## Crystals that contain tungsten: mean nearest-neighbour distance and density

All values in this table were calculated with PET-OMat-S, using UPET 0.3.1. It covers the mean nearest-neighbour distance and density of 12 crystals that contain tungsten.

```
crystal             mean nearest-neighbour distance (Å)  density (g/cm³)
WMo7N8 (P3m1)                                      2.17              9.9
PtRu2W (Amm2)                                      2.65             16.3
TiAl4W (Amm2)                                      2.68              6.1
VW (R-3m)                                          2.66             12.8
Ta2W3 (R-3m)                                       2.77             17.9
Al5PtW2 (P4/mmm)                                   2.73              9.4
CrReW2O12 (I4/mmm)                                 1.89              5.9
NbW6 (Fmmm)                                        2.75             17.3
WMoO5 (Pmma)                                       1.93              6.8
TaV2W3 (Cmmm)                                      2.66             14.8
TaW2 (CdI2 type)                                   2.78             18.1
PtWO4 (P2/c)                                       1.94              9.9
```

Crystals with a larger mean nearest-neighbour distance generally had a higher density as well. Against the tendency, Al5PtW2 shows a larger mean nearest-neighbour distance than PtRu2W (2.73 Å vs. 2.65 Å), while its density is lower (9.4 g/cm³ vs. 16.3 g/cm³).